For 15 crystals of space group Cm, we report the mean nearest-neighbour distance and minimum direct gap as obtained from calculations with PBEsol+D3(BJ), run in SIESTA 5.4.2. Unlike the other columns, the mean atomic mass is not calculated in these runs. It is derived from the formula alone.

| crystal | mean atomic mass (u) | mean nearest-neighbour distance (Å) | minimum direct gap (eV) |
|---|---|---|---|
| CdHg2S3 | 101.63 | 2.4969 | 0.2 |
| Ga4SbAsP2 | 67.19 | 2.3942 | 0.2 |
| AlGaIn4As5P | 80.13 | 2.5101 | 0.3 |
| AlGa6Sb2As5 | 75.96 | 2.4711 | 0.3 |
| AlGa3Sb4 | 90.40 | 2.6354 | 0.4 |
| In2SeS | 85.17 | 2.5640 | 0.5 |
| Zn2HgSeS2 | 79.07 | 2.3436 | 1.0 |
| Ga2SeS | 62.62 | 2.3763 | 1.2 |
| Mg2ZnCdO4 | 36.30 | 1.9855 | 1.4 |
| AlGaInP3 | 50.74 | 2.3807 | 1.6 |
| Zn6Cd2SeS7 | 57.53 | 2.3449 | 1.7 |
| Mg2ZnCdSe4 | 67.79 | 2.5065 | 1.8 |
| Ga3InO6 | 42.00 | 1.8948 | 1.8 |
| Mg6Cd2SeS7 | 42.13 | 2.4557 | 2.4 |
| Mg2ZnCdS4 | 44.33 | 2.3865 | 2.4 |

Looking at the mean atomic mass and the mean nearest-neighbour distance side by side, the two tend to increase together: a higher mean atomic mass mostly comes with a larger mean nearest-neighbour distance. An example that runs the other way is Zn2HgSeS2, whose mean atomic mass of 79.07 u is higher than the 42.13 u of Mg6Cd2SeS7, while its mean nearest-neighbour distance, 2.3436 Å, is smaller than the 2.4557 Å found for Mg6Cd2SeS7.

Of all entries, AlGa3Sb4 has the largest mean nearest-neighbour distance, at 2.6354 Å, while Ga3InO6 has the smallest mean nearest-neighbour distance, at 1.8948 Å. Although the mean atomic mass of Ga3InO6 is close to that of Mg6Cd2SeS7, at 42.00 u compared with 42.13 u, the two crystals have clearly different mean nearest-neighbour distances, 1.8948 Å for Ga3InO6 and 2.4557 Å for Mg6Cd2SeS7. The mean nearest-neighbour distance increases throughout the series Mg2ZnCdO4 1.9855 Å, Mg2ZnCdS4 2.3865 Å, Mg2ZnCdSe4 2.5065 Å, in which only one element changes, going down its group.